Listed below are the band gap, electron affinity and ionisation energy of 15 single layers that contain selenium. All values were obtained from calculations with r2SCAN in VASP 6.6.1. Relaxation of the crystal structures had been carried out with r2SCAN+D3(BJ) in advance.

\begin{tabular}{lrrr}
\hline
crystal & band gap (eV) & electron affinity (eV) & ionisation energy (eV) \\
\hline
SnSeS & 1.290 & 5.2 & 6.48 \\
Bi2TeSe2 & 1.480 & 4.7 & 6.16 \\
GaIn2Se3 & 2.154 & 4.0 & 6.16 \\
Hf2TeSeS2 & 0.163 & 5.0 & 5.17 \\
ZrHf2Se2S4 & 1.241 & 5.1 & 6.31 \\
WMoSe4 & 1.597 & 3.8 & 5.43 \\
GaSe & 2.062 & 3.5 & 5.52 \\
ZrHf4Se10 & 0.946 & 5.0 & 5.91 \\
Bi2Sb4Te3Se6 & 0.990 & 4.6 & 5.61 \\
AlSe & 1.942 & 3.4 & 5.31 \\
PtSeS & 1.720 & 4.4 & 6.17 \\
WMoSe2S2 & 1.641 & 4.0 & 5.68 \\
GaIn5Te3Se3 & 1.901 & 3.9 & 5.84 \\
Hf3SeS5 & 1.522 & 5.0 & 6.54 \\
InSe & 2.066 & 3.6 & 5.66 \\
\hline
\end{tabular}

The largest band gap in the table is found for GaIn2Se3 (2.154 eV), the smallest for Hf2TeSeS2 (0.163 eV). A larger band gap tends to go with a smaller electron affinity in this table. SnSeS and Hf2TeSeS2 run against this tendency. Although SnSeS has the larger band gap (1.290 eV, compared with 0.163 eV for Hf2TeSeS2), its electron affinity of 5.2 eV is larger than the 5.0 eV of Hf2TeSeS2. The mean band gap is 0.968 eV among the 4 crystals that contain hafnium and 1.713 eV among those that do not.